## Crystals that contain sulfur: effective electron masses

What follows is a table of effective electron masses for 8 crystals that contain sulfur, computed with r2SCAN+D3(BJ) in GPAW. The column for mean atomic mass doesn't depend on the calculations at all, only on the formula.

<table>
<tr><th>crystal</th><th>structure</th><th>electron mass (mₑ)</th><th>mean atomic mass (u)</th></tr>
<tr><td>CdHgSeS</td><td>P3m1</td><td>0.045</td><td>106</td></tr>
<tr><td>BiSI</td><td>Pnma</td><td>0.361</td><td>123</td></tr>
<tr><td>Na3BS3</td><td>C2/c</td><td>1.655</td><td>25</td></tr>
<tr><td>Cd2SO4</td><td>P2/c</td><td>0.372</td><td>46</td></tr>
<tr><td>In8Se7S</td><td>Pm</td><td>0.125</td><td>94</td></tr>
<tr><td>Mo4Se7S</td><td>P3m1</td><td>0.685</td><td>81</td></tr>
<tr><td>Zr2Sn2SeS7</td><td>P3m1</td><td>0.628</td><td>60</td></tr>
<tr><td>Hf2Se3S</td><td>P3m1</td><td>0.514</td><td>104</td></tr>
</table>

Na3BS3 has the largest effective electron mass here (1.655 mₑ), and CdHgSeS the smallest (0.045 mₑ). Mostly, the crystals with a higher mean atomic mass show a smaller effective electron mass. Mo4Se7S goes against this: its mean atomic mass is higher than that of Cd2SO4 (81 u against 46 u), yet its effective electron mass is larger, 0.685 mₑ against 0.372 mₑ.